This table holds band gap, volume per atom and formation energy for 11 crystals of space group Cm, each obtained from PBE+D3 calculations run in CP2K 2026.2.

```
crystal       band gap (eV)  volume per atom (Å³)  formation energy (eV/atom)
LuGa3O6               2.111                12.050                       −2.27
MgZnO2                1.750                12.338                       −2.01
AlGaIn2O6             1.475                11.948                       −1.89
MgZn3Cd2O6            0.569                13.671                       −1.49
AlIn2AsP2             0.651                25.002                       −0.35
Bi4TeSeS4             0.463                28.162                       −0.35
Bi3SbTe3SeS2          0.509                30.800                       −0.26
Bi3SbTe3S3            0.531                30.266                       −0.26
GaIn4Sb3As2           0.000                31.847                       −0.18
SiGe7                 0.000                23.340                        0.01
Ge7C                  0.000                20.582                        0.30
```

Where the formation energy is higher, the band gap is usually smaller. Counterexample: Bi3SbTe3S3, formation energy −0.26 eV/atom, band gap 0.531 eV, against Bi4TeSeS4, formation energy −0.35 eV/atom, band gap 0.463 eV. The formation energy is higher for Bi3SbTe3S3, the band gap larger. Averaged over the 4 crystals that contain oxygen, the band gap is 1.476 eV. The remaining entries average 0.308 eV.